## Films that contain oxygen: band gap, ionisation energy and electron affinity

The table lists band gap, ionisation energy and electron affinity for 9 films that contain oxygen. All values were calculated with r2SCAN+D3(BJ) in the unnamed code. Relaxation of the structures was done earlier, with r2SCAN.

```
crystal          crystal structure    film  band gap (eV)  ionisation energy (eV)  electron affinity (eV)
La3LuO6(010)                    Cm   7.7 Å          3.235                     4.2                    0.99
Zn2CuAs2O8(001)                P-1   6.3 Å          1.682                     7.8                    6.16
ZrTiO4(110)                   C2/m   3.7 Å          4.257                     7.7                    3.41
NbAlO4(010)                   Pbcn   5.6 Å          4.342                     7.8                    3.41
Sr2HfSiO6(110)               Fm-3m  10.9 Å          1.753                     5.3                    3.55
SrBiIO2(100)                  Cmcm   5.9 Å          3.144                     6.6                    3.42
Nb2Cu3O8(001)                  P-1   5.8 Å          0.502                     6.6                    6.11
KSbO3(10-11)                   R-3  18.2 Å          3.206                     5.0                    1.81
CdSnO3(11-20)                  R-3  11.0 Å          1.613                     7.0                    5.43
```

- The band gap mostly runs against the electron affinity. A larger electron affinity tends to mean a smaller band gap.
- An example that breaks the trend is NbAlO4(010), whose electron affinity of 3.41 eV is larger than the 0.99 eV of La3LuO6(010), but whose band gap of 4.342 eV is larger than the 3.235 eV of La3LuO6(010).
- Band gap ranges from 0.502 eV for Nb2Cu3O8(001) to 4.342 eV for NbAlO4(010).